This table holds 10 sheets that contain sulfur. The minimum direct gap, mean nearest-neighbour distance and layer spacing shown for each were calculated with LDA in Quantum ESPRESSO 7.5.

| crystal | form | minimum direct gap (eV) | mean nearest-neighbour distance (Å) | layer spacing (Å) |
|---|---|---|---|---|
| MoSeS | 3 layers | 0.580 | 2.422 | 6.196 |
| PtSeS | 2 layers | 0.829 | 2.419 | 4.707 |
| PtS2 | 2 layers | 1.102 | 2.365 | 4.582 |
| ZrSeS | turned 180°, S over S | 1.107 | 2.571 | 5.909 |
| WSeS | turned 180°, S over W | 1.313 | 2.428 | 6.226 |
| ZrS2 | 3 layers | 1.505 | 2.532 | 5.645 |
| MoS2 | 4 layers | 1.790 | 2.379 | 6.033 |
| HfS2 | turned 180°, S over Hf | 1.828 | 2.505 | 5.766 |
| SiS2 | 2 layers | 1.874 | 2.288 | 5.724 |
| WS2 | 3 layers | 1.917 | 2.385 | 6.070 |

Of all entries, ZrSeS has the largest mean nearest-neighbour distance, at 2.571 Å, and SiS2 the smallest, at 2.288 Å. Layer spacing does not follow mean nearest-neighbour distance here in any way I can make out.